Calculated transverse speed of sound, bulk modulus and Poisson's ratio for crystals of space group P-6m2

Calculated with MACE-MPA-0 in MACE 0.3.16, the transverse speed of sound, bulk modulus and Poisson's ratio of 8 crystals of space group P-6m2 are collected in the table below.

| crystal | transverse speed of sound (km/s) | bulk modulus (GPa) | Poisson's ratio |
|---|---|---|---|
| LaYAu2O4 | 1.89 | 104.97 | 0.38 |
| LuGaGe | 1.90 | 75.06 | 0.31 |
| Ni2GeP | 2.51 | 131.46 | 0.35 |
| MgIn2GeO6 | 2.90 | 138.95 | 0.35 |
| VWN2 | 3.63 | 336.27 | 0.30 |
| ZrTaN2 | 3.71 | 293.46 | 0.28 |
| Sc2GaN3 | 3.98 | 146.40 | 0.30 |
| Ti4CrAlN2 | 4.38 | 153.61 | 0.25 |

Poisson's ratio ranges from 0.25 for Ti4CrAlN2 to 0.38 for LaYAu2O4. Crystals with a higher Poisson's ratio mostly have a lower transverse speed of sound. One exception is MgIn2GeO6: its Poisson's ratio is higher than that of LuGaGe (0.35 against 0.31), yet its transverse speed of sound is higher (2.90 km/s against 1.90 km/s). The 4 crystals that contain nitrogen have a mean Poisson's ratio of 0.28, the others one of 0.35.